## Data brief on point defects in crystals that contain selenium: distance to the site's neighbours and maximum gap near the Fermi level

This brief covers 13 point defects in crystals that contain selenium. The distance to the site's neighbours and maximum gap near the Fermi level in the table come from my PBEsol calculations in Quantum ESPRESSO 7.5.

| crystal | crystal structure | defect | mean distance to neighbours (Å) | max. gap near the Fermi level (eV) |
|---|---|---|---|---|
| Zn6Se5S | Cm | N-doped, cell of 24 atoms | 1.95 | 1.25 |
| Li2H2SeO5 | P2_1 | 12.5% Hg | 2.58 | 1.90 |
| Cd2SeS | R3m | As-doped, +0.5% biaxial strain in the (0001) plane, cell of 28 atoms | 2.58 | 0.51 |
| Zn3HgSe2S2 | Pmm2 | Te-doped, cell of 32 atoms | 2.59 | 0.59 |
| Zn6SeS5 | P3m1 | Br-doped, cell of 48 atoms | 2.63 | 1.44 |
| ZnCdSe2 | P3m1 | 12.5% Cl | 2.66 | 0.47 |
| PtSe2 | – | Hf-doped, sheet, cell of 36 atoms | 2.67 | 1.06 |
| Cd5Te4Se | R3m | Li-doped, cell of 30 atoms | 2.68 | 0.47 |
| ZnAlAsSe | R3m | Br-doped, cell of 28 atoms | 2.70 | 1.26 |
| RbLiSe | P4/nmm | Cd-doped, cell of 24 atoms | 2.80 | 1.77 |
| Pb3SeS2 | P-3m1 | 8.33% Sb | 2.86 | 0.24 |
| ZnCd3Se2S2 | P3m1 | I-doped, cell of 32 atoms | 2.94 | 0.49 |
| Na3CaYSe4 | P-43m | Sr-doped, cell of 36 atoms | 3.10 | 2.42 |

The distance to the site's neighbours does not follow the maximum gap near the Fermi level in any clear way here. The distance to the site's neighbours is largest for Sr-doped Na3CaYSe4 and smallest for N-doped Zn6Se5S, at 3.10 Å and 1.95 Å respectively.